# Shear moduli for crystals that contain nitrogen

For 7 crystals that contain nitrogen, the shear moduli were calculated in VASP at the PBEsol level and are listed in the table. Mean atomic masses come directly from the formulas, not from the calculations.

```
crystal,shear modulus (GPa),mean atomic mass (u)
Mg3Si2GeN6 (P31m),78.5,24
Al2GaBP2N2 (Pm),73.2,28
Al2B2P3N (Fmm2),80.7,23
AlIn2N3 (P-3m1),117.1,50
ZrTi2CN2 (I4/mmm),187.0,38
AlBAsN (P3m1),102.1,32
AlInSbN (Pmm2),26.4,69
```

The shear modulus is highest for ZrTi2CN2 and lowest for AlInSbN, with values of 187.0 GPa and 26.4 GPa. In this set, the shear modulus does not follow the mean atomic mass in any clear way.

Calculations of this kind do not show whether all of these crystals can be made. Some exist only on paper.